The table lists the formation energy, Drude plasma energy and density of states near the Fermi level of 8 crystals of three elements, all calculated with PBEsol in GPAW.

| crystal | structure | formation energy (eV/atom) | Drude plasma energy (eV) | DOS within 0.2 eV of the Fermi level (states/eV per atom) |
|---|---|---|---|---|
| BaCdPt | P-6m2 | -0.4997 | 3.775 | 0.4 |
| LiCu2P2 | I4/mmm | -0.3558 | 4.872 | 0.2 |
| WMoSi4 | Cmmm | -0.5195 | 2.603 | 0.1 |
| LaZnAl | P-6m2 | -0.3785 | 3.494 | 1.0 |
| YAl2Si2 | P-3m1 | -0.4085 | 4.680 | 0.3 |
| ZrAlCu2 | Heusler | -0.3870 | 5.345 | 0.3 |
| NbWMo2 | P2/m | -0.0734 | 7.336 | 0.5 |
| ZnCu2P2 | I4/mmm | 0.0677 | 6.012 | 0.3 |

Taken over the whole table, a higher formation energy is mostly found together with a higher Drude plasma energy. Compare YAl2Si2 and LaZnAl. Although the Drude plasma energy of YAl2Si2 is higher (4.680 eV against 3.494 eV), its formation energy (-0.4085 eV/atom) is lower than the -0.3785 eV/atom of LaZnAl. Among these crystals, NbWMo2 has the highest Drude plasma energy, at 7.336 eV, while WMoSi4 has the lowest, at 2.603 eV.